## Computed distance to the site's neighbours and maximum gap near the Fermi level across point defects in crystals that contain oxygen

Using WC in SIESTA 5.4.2, the distance to the site's neighbours and maximum gap near the Fermi level were calculated for 8 point defects in crystals that contain oxygen, and the results are tabulated below.

```json
[
  {"crystal": "La3Si2N3O4", "crystal structure": "Immm", "defect": "12.5% F", "mean distance to neighbours (Å)": 2.6366, "max. gap near the Fermi level (eV)": 0.9},
  {"crystal": "Hf4S7O", "crystal structure": "P1", "defect": "7.14% Cl", "mean distance to neighbours (Å)": 2.6372, "max. gap near the Fermi level (eV)": 1.0},
  {"crystal": "LiNbO3", "crystal structure": "R3c", "defect": "25% Ru", "mean distance to neighbours (Å)": 2.1038, "max. gap near the Fermi level (eV)": 1.4},
  {"crystal": "HfSnO4", "crystal structure": "Cmmm", "defect": "25% F, +3% biaxial strain in the (001) plane", "mean distance to neighbours (Å)": 2.2461, "max. gap near the Fermi level (eV)": 1.4},
  {"crystal": "ZnO", "crystal structure": "zinc blende", "defect": "12.5% H", "mean distance to neighbours (Å)": 1.9933, "max. gap near the Fermi level (eV)": 1.7},
  {"crystal": "YAuO2", "crystal structure": "P6_3/mmc", "defect": "Al-doped, cell of 32 atoms", "mean distance to neighbours (Å)": 1.9977, "max. gap near the Fermi level (eV)": 1.8},
  {"crystal": "Ca2WMoO8", "crystal structure": "C2", "defect": "6.25% N", "mean distance to neighbours (Å)": 1.8473, "max. gap near the Fermi level (eV)": 2.1},
  {"crystal": "SiO2", "crystal structure": "C2", "defect": "Ga-doped, cell of 24 atoms", "mean distance to neighbours (Å)": 1.8443, "max. gap near the Fermi level (eV)": 5.5}
]
```

The largest distance to the site's neighbours belongs to Hf4S7O with 7.14% Cl and the smallest distance to the site's neighbours to Ga-doped SiO2. As a tendency, a larger maximum gap near the Fermi level goes with a smaller distance to the site's neighbours. For Hf4S7O with 7.14% Cl and La3Si2N3O4 with 12.5% F the order is different: Hf4S7O with 7.14% Cl has the larger maximum gap near the Fermi level (1.0 eV versus 0.9 eV), while its distance to the site's neighbours (2.6372 Å) is larger than that of La3Si2N3O4 with 12.5% F (2.6366 Å).